### Volume per atom and density for a set of crystals of two elements

The volume per atom and density given below were computed for 13 crystals of two elements at the HSEsol+SOC level, with the unnamed plane-wave code used for all runs.

```
crystal	structure	volume per atom (Å³)	density (g/cm³)
InAg7	Fm-3m	17.3	10.4
Ta5Mo3	P4/mmm	16.6	14.9
Nb5Mo3	P4/mmm	16.4	9.5
AgPt	P4/mmm	15.6	16.1
AgPt	P4/nmm	15.6	16.1
W5Mo3	P4/mmm	15.4	16.2
WP2	Cmc2_1	14.3	9.5
AlPd3	I4/mcm	14.2	10.2
VPd2	Immm	13.6	10.7
Ir3Ru	Imm2	13.6	20.7
IrRu	C2/m	13.4	18.2
AlCu3	Cu3Au type	12.1	7.5
GaN	rock salt	9.1	7.6
```

- No consistent tendency linking volume per atom to density can be made out from these data.
- The density follows from the mean atomic mass (in u) divided by the volume per atom (in Å³), multiplied by 1.6605 to convert to g/cm³.
- The smallest volume per atom is obtained for GaN (9.1 Å³) and the largest volume per atom for InAg7 (17.3 Å³).